Results for point defects in crystals that contain tellurium: change in volume per atom and distance to the site's neighbours

We calculated the change in volume per atom and distance to the site's neighbours of 10 point defects in crystals that contain tellurium with r2SCAN+D4 in the unnamed code. The table reports the results.

\begin{tabular}{lrrrr}
\hline
crystal & crystal structure & defect & change in volume (\%) & mean distance to neighbours (Å) \\
\hline
Ga2TeSe & P3m1 & 25\% As & -1.0 & 2.4282 \\
ZnBeTe2 & I-42d & B-doped, cell of 32 atoms & -1.9 & 2.4338 \\
HgTe & zinc blende & 12.5\% As & -3.4 & 2.5690 \\
Ga2Te5 & I4/m & 25\% Zn & -2.8 & 2.6594 \\
Zn3CdTe4 & Pm & 8.33\% Al & 1.2 & 2.6624 \\
Sb2TeSe & P3m1 & S-doped, cell of 48 atoms & -0.3 & 2.7071 \\
GaCuTe2 & I-42d & Cd-doped, cell of 40 atoms & 0.8 & 2.7778 \\
GaInCuAgTe4 & I-4 & 12.5\% Hg & 0.5 & 2.7939 \\
Zn7TeSe2S4 & R3m & Bi-doped, cell of 42 atoms & 2.3 & 2.8612 \\
Sb3Te2 & R-3m & I-doped, cell of 65 atoms & 0.9 & 3.3943 \\
\hline
\end{tabular}

The distance to the site's neighbours is largest for I-doped Sb3Te2 (3.3943 Å). It is smallest for Ga2TeSe with 25% As (2.4282 Å). The change in volume per atom broadly follows the distance to the site's neighbours. GaInCuAgTe4 with 12.5% Hg and Zn3CdTe4 with 8.33% Al form an exception. The distance to the site's neighbours of GaInCuAgTe4 with 12.5% Hg (2.7939 Å) is larger than that of Zn3CdTe4 with 8.33% Al (2.6624 Å). Even so, the change in volume per atom of GaInCuAgTe4 with 12.5% Hg (0.5 %) is smaller than that of Zn3CdTe4 with 8.33% Al (1.2 %). The tendency also fails for HgTe with 12.5% As and Ga2TeSe with 25% As. The distance to the site's neighbours is larger for HgTe with 12.5% As (2.5690 Å) than for Ga2TeSe with 25% As (2.4282 Å). The change in volume per atom, by contrast, is smaller for HgTe with 12.5% As (-3.4 %) than for Ga2TeSe with 25% As (-1.0 %).